## Comparing density, band gap and volume per atom across crystals of space group Cm

For 13 crystals of space group Cm, we worked out the density, band gap and volume per atom. The method was r2SCAN+rVV10, and the program was the unnamed code. The table shows the values.

| crystal | density (g/cm³) | band gap (eV) | volume per atom (Å³) |
|---|---|---|---|
| AlGaO3 | 4.87 | 3.99 | 9.87 |
| NbMoSe4 | 6.59 | 0.00 | 21.19 |
| In2B4AsN5 | 4.00 | 0.00 | 14.44 |
| Ge2Sb2Te4Se | 6.00 | 0.00 | 30.08 |
| In8Ag6BiSb | 8.47 | 0.00 | 23.24 |
| WMoTe4 | 8.45 | 0.99 | 25.87 |
| Hf6Co3NiSi6 | 10.29 | 0.00 | 14.87 |
| GaInSbP | 5.20 | 0.00 | 26.94 |
| ScNb2VB4 | 6.06 | 0.00 | 11.12 |
| Hf6CoNi3Si6 | 10.25 | 0.00 | 14.92 |
| AlGaIn3P5 | 4.26 | 1.63 | 23.24 |
| As2SeS2 | 4.34 | 0.76 | 22.44 |
| Ta2CuP3F3 | 6.50 | 0.00 | 16.34 |

Looking at the density and the volume per atom together, we find no clear relation between them. The density follows from two numbers. These are the mean atomic mass in u and the volume per atom in Å³. Their ratio times 1.6605 gives the density in g/cm³. These calculations do not show whether all of these crystals can be made. Some of them exist only on paper.